Table of reflectance at 589 nm, elastic constant C12, elastic constant C11 and Young's modulus for crystals that contain selenium

Using GPAW 26.7.0 with PBEsol, we calculated the reflectance at 589 nm, elastic constant C12, elastic constant C11 and Young's modulus of 8 crystals that contain selenium. Here are the numbers.

```
crystal,structure,reflectance at 589 nm (%),C12 (GPa),C11 (GPa),Young's modulus (GPa)
MgSe,zinc blende,17.6,42.46,59,40.7
Mg3ZnSe4,P-43m,21.1,45.00,65,46.5
AlAgSe2,I-42d,26.3,55.14,81,49.0
ZnSe,rock salt,32.3,54.16,143,103.4
Y2Se3,P-3m1,33.4,55.76,79,41.2
GaCuSe2,I-42d,33.7,59.18,97,78.9
MgPb2SeS2,I4/mmm,44.3,52.25,98,54.9
Ge3Te2Se,I4/mmm,76.4,58.85,118,109.1
```

The elastic constant C11 and the reflectance at 589 nm mostly move together here. A crystal with a higher elastic constant C11 usually also has a higher reflectance at 589 nm. The trend does not hold for ZnSe and GaCuSe2. The elastic constant C11 is 143 GPa for ZnSe and 97 GPa for GaCuSe2, while the reflectance at 589 nm is 32.3 % for ZnSe, which is lower than the 33.7 % of GaCuSe2. The reflectance at 589 nm is highest for Ge3Te2Se (76.4 %) and lowest for MgSe (17.6 %).